For 16 films with (11-20) faces that contain lead, the surface energy, band gap and work function given here were obtained from calculations with PBE, performed in GPAW.

\begin{tabular}{lrrrrr}
\hline
crystal & crystal structure & film & surface energy (J/m²) & band gap (eV) & work function (eV) \\
\hline
Pb3Te2Se(11-20) & P-3m1 & 6.8 Å & 0.432 & 0.0 & 4.4 \\
Pb3SeS2(11-20) & P-3m1 & 6.4 Å & 0.524 & 0.0 & 4.3 \\
GeSn2Pb(11-20) & P3m1 & 9.2 Å & 0.319 & 0.0 & 3.9 \\
Si6SnPb(11-20) & R3m & 12.3 Å & 0.787 & 0.0 & 4.7 \\
MgPb(11-20) & R-3m & 7.1 Å & 0.430 & 0.0 & 3.5 \\
WPb2(11-20) & P6\_222 & 10.2 Å & -0.376 & 0.0 & 3.9 \\
Si2Pb(11-20) & P3m1 & 6.3 Å & 0.544 & 0.0 & 4.6 \\
Ge2SnPb(11-20) & R3m & 6.7 Å & 0.537 & 0.0 & 4.6 \\
SiPbC2(11-20) & P6\_3mc & 8.5 Å & 1.053 & 0.0 & 4.6 \\
GeSn2Pb3(11-20) & P3m1 & 9.5 Å & 0.416 & 0.0 & 4.1 \\
SnPbTe2(11-20) & R-3m & 6.9 Å & 0.400 & 0.0 & 4.4 \\
MgPb3(11-20) & P-6m2 & 7.0 Å & 0.326 & 0.0 & 3.6 \\
SiGe2Pb(11-20) & R3m & 6.3 Å & 0.468 & 0.0 & 4.2 \\
PbSnS2(11-20) & R-3m & 6.3 Å & 0.494 & 0.0 & 4.0 \\
LiCuPb(11-20) & P6\_3/mmc & 9.3 Å & 0.631 & 0.0 & 4.1 \\
Si2Ge3Pb(11-20) & P3m1 & 4.1 Å & 0.664 & 0.0 & 4.5 \\
\hline
\end{tabular}

The table shows a tendency for the work function to increase along with the surface energy, such that crystals with a higher surface energy mostly have a larger work function. A counterexample is provided by PbSnS2(11-20) and SnPbTe2(11-20). With a surface energy of 0.494 J/m², PbSnS2(11-20) exceeds the 0.400 J/m² of SnPbTe2(11-20) in this respect, yet its work function is smaller: 4.0 eV, as opposed to 4.4 eV for SnPbTe2(11-20).